## Worked example: maximum gap near the Fermi level and defect formation energy of silver vacancies in crystals that contain oxygen

The maximum gap near the Fermi level and defect formation energy of 11 silver vacancies in crystals that contain oxygen appear in the table that follows. They come from calculations with PBEsol, carried out in VASP 6.6.1.

| crystal | crystal structure | defect | max. gap near the Fermi level (eV) | defect formation energy (eV) |
|---|---|---|---|---|
| LiAg3O2 | Ibam | Ag vacancy (4-fold site), cell of 23 atoms | 1.09 | 1.1 |
| CuAgPO4 | P2_1/c | Ag vacancy, cell of 27 atoms | 1.99 | 0.5 |
| Ag2CO3 | P2_1/m | Ag vacancy, cell of 35 atoms | 0.75 | 0.0 |
| Li2AgAuO2 | Fmmm | Ag vacancy, cell of 35 atoms | 1.56 | 0.9 |
| Ag2BiO3 | Pc | Ag vacancy (site 1 of 4), cell of 23 atoms | 0.94 | 0.8 |
| AlAgO2 | P6_3/mmc | Ag vacancy, cell of 31 atoms | 1.80 | 1.4 |
| Na3Ag3I2O2 | P-4m2 | Ag vacancy (10-fold site), cell of 29 atoms | 0.69 | 0.7 |
| CoAgO2 | R-3m | Ag vacancy, cell of 27 atoms | 0.26 | 0.5 |
| Ag2O | Pn-3m | Ag vacancy, cell of 23 atoms | 0.20 | 0.6 |
| YAgO2 | P6_3/mmc | Ag vacancy, cell of 31 atoms | 2.80 | 1.8 |
| AgReO4 | I4_1/a | Ag vacancy, cell of 23 atoms | 2.12 | 1.2 |

The maximum gap near the Fermi level and the defect formation energy broadly rise together: the crystals with a larger maximum gap near the Fermi level are, for the most part, those with a higher defect formation energy. This does not hold for every pair. Although the maximum gap near the Fermi level of the Ag vacancy in CuAgPO4 (1.99 eV) is larger than that of the Ag vacancy in Ag2BiO3 (0.94 eV), the defect formation energy of the Ag vacancy in CuAgPO4 is lower: 0.5 eV against 0.8 eV. No crystal in the table exceeds the defect formation energy of the Ag vacancy in YAgO2, which is 1.8 eV, and none falls below that of the Ag vacancy in Ag2CO3, which is 0.0 eV.

The defects considered carry no charge, and the energies assume that atoms are exchanged with the pure elements.